**Surface energy, mean nearest-neighbour distance and electron affinity for a set of films with (010) faces that contain phosphorus**

This section reports the surface energy, mean nearest-neighbour distance and electron affinity of 13 films with (010) faces that contain phosphorus. The values were computed at the PBEsol level using Quantum ESPRESSO.

| crystal | crystal structure | film | surface energy (J/m²) | mean nearest-neighbour distance (Å) | electron affinity (eV) |
|---|---|---|---|---|---|
| Na3PN2O6(010) | Imm2 | 10.5 Å | 0.18 | 1.61 | 2.912 |
| GaIn4AsP4(010) | Cm | 4.1 Å | 0.55 | 2.43 | 3.724 |
| Ga3InP4(010) | Cm | 3.9 Å | 0.64 | 2.31 | 3.770 |
| AlIn2SbP2(010) | Imm2 | 8.5 Å | 0.65 | 2.51 | 4.120 |
| Ga3InAs2P2(010) | Cm | 10.0 Å | 0.72 | 2.39 | 4.277 |
| Al3In2As4P(010) | Imm2 | 6.2 Å | 0.78 | 2.48 | 5.034 |
| AlGa3As2P2(010) | Cm | 7.9 Å | 0.79 | 2.36 | 4.211 |
| AlBPN(010) | Cm | 6.1 Å | 0.81 | 1.71 | 3.775 |
| AlIn2P3(010) | Cc | 12.2 Å | 0.83 | 2.41 | 4.240 |
| ZnSiAsP(010) | Cc | 7.7 Å | 0.85 | 2.30 | 4.630 |
| AlGaBP3(010) | Imm2 | 7.2 Å | 0.96 | 2.15 | 4.891 |
| Nb2AsP(010) | Imm2 | 3.4 Å | 2.12 | 2.43 | 4.865 |
| TiWAsP(010) | Imm2 | 6.6 Å | 2.38 | 2.43 | 4.609 |

Crystals with a higher surface energy tend to have a larger electron affinity as well. The tendency does not hold for TiWAsP(010) and Al3In2As4P(010): TiWAsP(010) has the higher surface energy, 2.38 J/m² against 0.78 J/m², but a smaller electron affinity, 4.609 eV against 5.034 eV. The electron affinity ranges from 2.912 eV for Na3PN2O6(010) to 5.034 eV for Al3In2As4P(010).